### Density, mean nearest-neighbour distance and formation energy of crystals of four elements

The following table summarizes the density, mean nearest-neighbour distance and formation energy of 6 crystals of four elements, as calculated with VASP at the r2SCAN level.

```
crystal     structure  density (g/cm³)  mean nearest-neighbour distance (Å)  formation energy (eV/atom)
TaMoSiC           R3m            9.707                               2.2752                       −0.21
HfWSi2O8         Imm2            7.743                               1.7972                       −2.75
YSc2In2N5        Cmmm            6.272                               2.2861                       −1.21
In4BiSbP2          Pm            5.710                               2.6707                       −0.19
TiCoCu2Se4      I-42m            5.278                               2.4089                       −0.59
InH3NF3          Aem2            3.613                               1.5287                       −1.65
```

A higher formation energy is generally accompanied by a larger mean nearest-neighbour distance, although the trend is not strict. Contrary to this tendency, TaMoSiC has a higher formation energy than YSc2In2N5 (−0.21 eV/atom against −1.21 eV/atom), while its mean nearest-neighbour distance is smaller (2.2752 Å against 2.2861 Å). The highest formation energy in the table is found for In4BiSbP2 (−0.19 eV/atom), and the lowest for HfWSi2O8 (−2.75 eV/atom).